Net spin moments per atom computed for crystals of three elements

This table contains calculated values of the net spin moments per atom for 15 crystals of three elements. The calculations were made with PBE+U in VASP 6.6.1. The mean atomic mass is not a calculated result but follows from the formula.

\begin{tabular}{lrrr}
\hline
crystal & structure & mean atomic mass (u) & net moment per atom (μB) \\
\hline
Eu3Co4Si4 & Immm & 73.1 & 1.85 \\
Gd6Ni16Ge7 & Fm-3m & 82.4 & 1.52 \\
Fe9Co3O16 & P-4m2 & 33.4 & 0.96 \\
MnW2O6 & P1 & 57.6 & 0.78 \\
Cr2CuO4 & spinel & 33.1 & 0.71 \\
KCr2O4 & Pnma & 29.6 & 0.71 \\
Y3FeO6 & Cmc2\_1 & 41.9 & 0.50 \\
La3CoO6 & Cmc2\_1 & 57.2 & 0.40 \\
Ni2SeO6 & P4\_2/mnm & 32.5 & 0.22 \\
CrAg4O4 & Cmcm & 60.8 & 0.19 \\
MnZnF5 & C2/c & 30.8 & 0.00 \\
NiAg2F5 & C2/c & 46.2 & 0.00 \\
EuMgPb & Pnma & 127.8 & 0.00 \\
VGaO4 & P3\_121 & 30.8 & 0.00 \\
Gd3SbO7 & Cmcm & 64.1 & 0.00 \\
\hline
\end{tabular}

The 3 crystals that contain cobalt have a mean net spin moment per atom of 1.07 μB, the others one of 0.39 μB. The net spin moment per atom and the mean atomic mass do not appear to be related in any clear way here.